# Maximum gap near the Fermi level and maximum shift of a host atom for silicon vacancies in crystals that contain oxygen

The following table gives maximum gap near the Fermi level and maximum shift of a host atom for 12 silicon vacancies in crystals that contain oxygen. These are calculated values, obtained with the unnamed code at the PBEsol level.

| crystal | crystal structure | defect | max. gap near the Fermi level (eV) | max. shift of a host atom (Å) |
|---|---|---|---|---|
| TiSiN2O | Cc | Si vacancy, cell of 29 atoms | 1.26 | 1.033 |
| LaTaSi2O8 | I-4m2 | Si vacancy (site 2 of 2), cell of 47 atoms | 2.23 | 0.465 |
| ZnSiO3 | Cm | Si vacancy (5-fold site), cell of 29 atoms | 2.25 | 0.427 |
| MgZnSiO4 | Imma | Si vacancy, cell of 27 atoms | 2.70 | 0.363 |
| ScInSi2O7 | C2 | Si vacancy, cell of 32 atoms | 2.79 | 1.293 |
| ThHfSi2O8 | I-4m2 | Si vacancy (site 1 of 2), cell of 35 atoms | 2.92 | 0.590 |
| HfSiO4 | F-43m | Si vacancy, cell of 23 atoms | 3.05 | 0.607 |
| Si3GeO8 | C2 | Si vacancy (site 2 of 2), cell of 47 atoms | 3.12 | 0.631 |
| Th2SiGeO8 | I-4m2 | Si vacancy, cell of 47 atoms | 3.76 | 0.165 |
| SiO2 | P4_12_12 | Si vacancy, cell of 23 atoms | 3.85 | 0.562 |
| LuYSi2O7 | C2 | Si vacancy, cell of 32 atoms | 3.89 | 0.640 |
| Si2N2O | Cmc2_1 | Si vacancy, cell of 29 atoms | 4.20 | 0.237 |

No clear trend links maximum gap near the Fermi level with maximum shift of a host atom across these crystals.